Calculated values: lattice parameters a of crystals with the zinc-blende structure

The table below lists the lattice parameters a of 8 crystals with the zinc-blende structure, calculated with RPBE in VASP. Values of the mean atomic mass come from the chemical formula alone and are not outputs of the calculations.

| crystal | a (Å) | mean atomic mass (u) |
|---|---|---|
| GaN | 4.58 | 41.9 |
| AlN | 4.42 | 20.5 |
| InAs | 6.26 | 94.9 |
| NiP | 5.08 | 44.8 |
| BeSe | 5.23 | 44.0 |
| CdS | 6.02 | 72.2 |
| CdSe | 6.29 | 95.7 |
| CdTe | 6.72 | 120.0 |

A larger lattice parameter a tends to go with a higher mean atomic mass, although the relation is not strict. The tendency does not hold for BeSe and NiP: BeSe has the larger lattice parameter a of the two, 5.23 Å against 5.08 Å, but its mean atomic mass, 44.0 u, is lower than that of NiP, 44.8 u. At 6.72 Å, CdTe has the largest lattice parameter a in the table, and AlN, at 4.42 Å, has the smallest.